**Crystals of space group I4/mmm: bulk modulus, volume per atom and density**

For 7 crystals of space group I4/mmm we have calculated the bulk modulus, volume per atom and density with r2SCAN, using GPAW 26.7.0, and the results are collected in the following table. Unlike the other columns, the mean atomic mass is not calculated but simply read off from the formula.

| crystal | bulk modulus (GPa) | mean atomic mass (u) | volume per atom (Å³) | density (g/cm³) |
|---|---|---|---|---|
| In | 44 | 114.8 | 26.17 | 7.287 |
| Si | 88 | 28.1 | 21.35 | 2.185 |
| NbGe2 | 153 | 79.4 | 16.20 | 8.139 |
| Au | 154 | 197.0 | 17.99 | 18.180 |
| Al2Ru | 183 | 51.7 | 13.79 | 6.225 |
| MoSi2 | 216 | 50.7 | 13.42 | 6.273 |
| C | 420 | 12.0 | 5.94 | 3.357 |

The density is highest for Au, where it reaches 18.180 g/cm³, and lowest for Si, where it comes to 2.185 g/cm³. The table suggests that the density generally follows the mean atomic mass: crystals whose mean atomic mass is higher mostly have a density that is higher too. In is one case that doesn't fit. Its mean atomic mass of 114.8 u is higher than the 79.4 u of NbGe2. Its density of 7.287 g/cm³ is lower than the 8.139 g/cm³ of NbGe2. One might expect In, with its heavier atoms, to be denser than NbGe2. It is less dense because its volume per atom is 26.17 Å³, compared with 16.20 Å³ for NbGe2, and density is the mean atomic mass divided by this volume.